**Table of elastic constant C11, elastic constant C13 and volume per atom: crystals of space group P4mm**

This table holds the elastic constant C11, elastic constant C13 and volume per atom of 14 crystals of space group P4mm. All values were computed in UPET 0.3.1 at the PET-OMat-S level.

| crystal | C11 (GPa) | C13 (GPa) | volume per atom (Å³) |
|---|---|---|---|
| Na2Al2SiPb | 48.8 | 19 | 23.97 |
| CaIn2Si2 | 69.9 | 27 | 28.47 |
| ScTaGe2Te2 | 138.3 | 60 | 21.08 |
| Ba2HfTiO6 | 288.5 | 79 | 14.15 |
| GaCoAgAu | 137.1 | 108 | 15.25 |
| ZrHf2MoN4 | 394.9 | 114 | 11.48 |
| TiTaNb2 | 188.7 | 128 | 17.98 |
| Ag2PtIr3 | 390.0 | 135 | 15.65 |
| IrRuSiGe | 385.2 | 135 | 13.84 |
| Co3Cu3Pt2 | 233.7 | 142 | 12.57 |
| CoCu2Pt | 290.9 | 145 | 12.67 |
| Al3NiPtIr | 259.9 | 166 | 13.51 |
| TaAlCoIr | 337.2 | 168 | 13.96 |
| Al3CoPtIr | 264.2 | 181 | 13.39 |

Sorting by elastic constant C13 roughly sorts by volume per atom as well, but in the opposite direction. TaAlCoIr and ZrHf2MoN4 go the other way. Although the elastic constant C13 of TaAlCoIr is higher (168 GPa versus 114 GPa), its volume per atom of 13.96 Å³ is larger than the 11.48 Å³ found for ZrHf2MoN4. The tendency also breaks for TiTaNb2 and Ba2HfTiO6. The elastic constant C13 is higher for TiTaNb2 (128 GPa) than for Ba2HfTiO6 (79 GPa), yet the volume per atom is larger for TiTaNb2 (17.98 Å³) than for Ba2HfTiO6 (14.15 Å³).